**C-axis product of resistivity and mean free path and Fermi velocity of crystals of three elements**

For this exercise I calculated the c-axis product of resistivity and mean free path and Fermi velocity of 7 crystals of three elements with PBEsol, running Quantum ESPRESSO, and collected the results in the table below.

| crystal | c-axis product of resistivity and mean free path (×10⁻¹⁶ Ω m²) | mean Fermi velocity (×10⁵ m/s) |
|---|---|---|
| V2CN (P-6m2) | 4.16 | 4.208 |
| NiPtRu2 (P-6m2) | 7.51 | 3.111 |
| AlCuPt (P3m1) | 7.65 | 6.836 |
| NbGaCo2 (P4/mmm) | 9.16 | 3.951 |
| TiMoSi (P3m1) | 19.48 | 3.143 |
| TaVC (P3m1) | 23.60 | 2.597 |
| Ta2AlC (R3m) | 47.90 | 5.649 |

Among these crystals, knowing the Fermi velocity tells me little about the c-axis product of resistivity and mean free path. The Fermi velocity ranges from 2.597 ×10⁵ m/s for TaVC up to 6.836 ×10⁵ m/s for AlCuPt.